This section treats 6 crystals of space group P-4m2 that contain oxygen. The table gives their density and band gap, each computed with r2SCAN+rVV10 in the unnamed plane-wave code.

\begin{tabular}{lrr}
\hline
crystal & density (g/cm³) & band gap (eV) \\
\hline
MgZnO2 & 4.31 & 2.48 \\
MgZn3O4 & 5.05 & 1.67 \\
CaZnO2 & 4.50 & 1.44 \\
ZnCdO2 & 6.35 & 0.32 \\
ZnCuO2 & 5.85 & 0.00 \\
Ba3Sr3GaBiO2 & 5.64 & 0.00 \\
\hline
\end{tabular}

Among these crystals, ZnCdO2 has the highest density, 6.35 g/cm³, and MgZnO2 the lowest, 4.31 g/cm³. As a rule, though not without exception, the crystals with the larger band gap show the lower density. ZnCdO2 and Ba3Sr3GaBiO2 depart from the trend. With a band gap of 0.32 eV, ZnCdO2 exceeds Ba3Sr3GaBiO2 (0.00 eV), yet the density of ZnCdO2, 6.35 g/cm³, is higher than that of Ba3Sr3GaBiO2, 5.64 g/cm³.